Calculated band gaps of crystals that contain gallium

For 11 crystals that contain gallium, band gaps were computed. The method was optB88-vdW, and the program was CP2K 2026.2. The table shows the results. Before these calculations, the structures had been relaxed with PBE+D3(BJ). No calculation is needed for the mean atomic mass. The formula gives it.

| crystal | structure | band gap (eV) | mean atomic mass (u) |
|---|---|---|---|
| GaSb3Te3Se3 | Cm | 0.000 | 105.47 |
| GaSbTeSe2 | R3m | 0.000 | 95.41 |
| GaAsP2 | Cm | 0.375 | 51.65 |
| Ga3InSe4 | P3m1 | 0.457 | 79.98 |
| GaSe | P-6m2 | 0.676 | 74.35 |
| GaSe | R3m | 0.676 | 74.35 |
| GaSe | P6_3mc | 0.706 | 74.35 |
| GaSe | P6_3/mmc | 0.735 | 74.35 |
| Ga2SeS | P-6m2 | 0.846 | 62.62 |
| Ga4SeS3 | P3m1 | 1.242 | 56.76 |
| Al2GaBN4 | Cm | 3.050 | 23.82 |

Sorted by band gap, the crystals show a mostly falling mean atomic mass. A crystal with a larger band gap usually has a lower mean atomic mass. GaSe (P6_3/mmc) does not follow this. Its band gap is larger than that of GaAsP2, 0.735 eV against 0.375 eV. Yet its mean atomic mass is higher: 74.35 u against 51.65 u.